Calculated quasiparticle mass enhancement, maximum instantaneous d-shell moment and maximum lasting d-shell moment of crystals that contain sulfur

I calculated the quasiparticle mass enhancement, maximum instantaneous d-shell moment and maximum lasting d-shell moment of 20 crystals that contain sulfur with PBEsol+DMFT, using w2dynamics, and collected the results in the table below. The geometries were relaxed with r2SCAN+D3(BJ) in a separate step before I ran these calculations. The DMFT results are for the paramagnetic state at 600 K.

| crystal | structure | mass enhancement | max. instantaneous moment of a d shell (μB) | max. lasting moment of a d shell (μB) |
|---|---|---|---|---|
| NiS2 | CdI2 type | 1.104 | 1.03 | 0.06 |
| TiS2 | Pa-3 | 1.152 | 1.44 | 0.08 |
| TiWS4 | Cm | 1.042 | 1.51 | 0.11 |
| RuS4 | C2/c | 1.063 | 1.53 | 0.11 |
| Ti4Te5S3 | Cm | 1.137 | 1.55 | 0.12 |
| Nb2SO3 | Pm | 1.103 | 1.55 | 0.14 |
| Nb2S3O | Pm | 1.120 | 1.65 | 0.19 |
| NbSnS4 | P2/m | 1.142 | 1.67 | 0.23 |
| NbS2 | CdI2 type | 1.118 | 1.68 | 0.15 |
| NbS2 | Cmcm | 1.182 | 1.69 | 0.26 |
| NbS2 | P6_3/mmc | 1.169 | 1.69 | 0.24 |
| TaNbS4 | P-6m2 | 1.096 | 1.69 | 0.26 |
| TaNbS4 | Pm | 1.091 | 1.69 | 0.25 |
| TaNbS4 | C2/m | 1.092 | 1.69 | 0.24 |
| TaMoS4 | P-3m1 | 1.004 | 1.74 | 0.05 |
| VS6N2 | R3 | 1.067 | 1.79 | 0.15 |
| VWS4 | Cm | 1.209 | 1.80 | 0.28 |
| VSb2S6 | R3 | 1.183 | 1.86 | 0.36 |
| VP2S6 | R3 | 2.146 | 1.98 | 1.19 |
| Hf2VTe2S4 | C2/m | 2.955 | 2.28 | 1.75 |

- The quasiparticle mass enhancement is largest for Hf2VTe2S4, at 2.955, and smallest for TaMoS4, at 1.004.
- Crystals with a larger quasiparticle mass enhancement mostly have a larger maximum lasting d-shell moment as well.
- Compare TiS2 with TaNbS4 (Pm). With 1.152 against 1.091, TiS2 has a larger quasiparticle mass enhancement, yet its maximum lasting d-shell moment of 0.08 μB is smaller than the 0.25 μB of TaNbS4 (Pm).
- Of the crystals in the table, 5 contain vanadium. Their mean quasiparticle mass enhancement is 1.712, while the others average 1.108.